## Films that contain tin: band gap, ionisation energy and electron affinity

For 11 films that contain tin we give the band gap, ionisation energy and electron affinity. All values were computed with HSE06 using VASP 6.6.1. The crystal structures had previously been relaxed with PBEsol.

| crystal | crystal structure | film | band gap (eV) | ionisation energy (eV) | electron affinity (eV) |
|---|---|---|---|---|---|
| SnSiO4(010) | Cmmm | 9.7 Å | 2.90 | 8.1 | 5.197 |
| HfSnS3(010) | Pnma | 7.4 Å | 2.23 | 6.3 | 4.122 |
| TiSnS4(110) | Imma | 10.0 Å | 1.69 | 6.8 | 5.075 |
| NaSnN(11-20) | P6_3mc | 10.0 Å | 1.32 | 3.9 | 2.561 |
| SnS(010) | Pnma | 6.0 Å | 1.08 | 5.2 | 4.110 |
| Sn3N4(0001) | P6_3/m | 6.9 Å | 0.94 | 5.9 | 4.912 |
| GeSnTe2(010) | Cm | 4.3 Å | 0.89 | 4.6 | 3.708 |
| Ge2SnS3(11-20) | P3m1 | 5.8 Å | 0.80 | 4.6 | 3.811 |
| ZnSnN2(11-20) | P3m1 | 6.8 Å | 0.78 | 5.8 | 5.021 |
| GeSn4Te5(11-20) | R-3m | 8.8 Å | 0.72 | 4.6 | 3.849 |
| PbSnS2(110) | P4/mmm | 8.8 Å | 0.58 | 3.9 | 3.311 |

The extremes of electron affinity are SnSiO4(010) with 5.197 eV and NaSnN(11-20) with 2.561 eV. On the whole, the ionisation energy is higher where the electron affinity is larger. Compare ZnSnN2(11-20) with HfSnS3(010): the electron affinity is 5.021 eV and 4.122 eV respectively, so ZnSnN2(11-20) has the larger electron affinity, yet its ionisation energy is lower (5.8 eV against 6.3 eV).